Table of maximum zone-centre phonon frequency without LO shift, lattice parameter a, elastic constant C44 and elastic constant C33 for crystals of space group P4/m

Calculations with MACE-MPA-0 in MACE were carried out for 8 crystals of space group P4/m, and the resulting maximum zone-centre phonon frequency without LO shift, lattice parameter a, elastic constant C44 and elastic constant C33 are collected in the table.

| crystal | max. phonon at Γ, no LO shift (cm⁻¹) | a (Å) | C44 (GPa) | C33 (GPa) |
|---|---|---|---|---|
| CaTaB4C4 | 1325.1 | 5.2858 | 23 | 214.0 |
| HfCd2SnO6 | 718.2 | 5.6359 | 64 | 399.0 |
| HfGe2SnO6 | 698.8 | 5.6093 | 63 | 339.6 |
| Sr2ZrPbO6 | 658.7 | 5.8943 | 70 | 267.9 |
| ReWS6 | 339.0 | 6.0818 | 8 | 221.0 |
| Co4Ni5Pd | 267.9 | 6.6702 | 112 | 275.4 |
| Fe5NiRh4 | 234.2 | 6.6867 | 108 | 216.2 |
| Y4AlPd4Bi | 184.0 | 7.6105 | 31 | 91.7 |

The lowest maximum zone-centre phonon frequency without LO shift is obtained for Y4AlPd4Bi (184.0 cm⁻¹) and the highest maximum zone-centre phonon frequency without LO shift for CaTaB4C4 (1325.1 cm⁻¹). Where a crystal has a larger lattice parameter a than another, its maximum zone-centre phonon frequency without LO shift is in most cases lower. Exceptions exist, such as HfCd2SnO6 compared with HfGe2SnO6. The lattice parameter a of HfCd2SnO6 (5.6359 Å) is larger than that of HfGe2SnO6 (5.6093 Å), but its maximum zone-centre phonon frequency without LO shift (718.2 cm⁻¹) is higher than 698.8 cm⁻¹.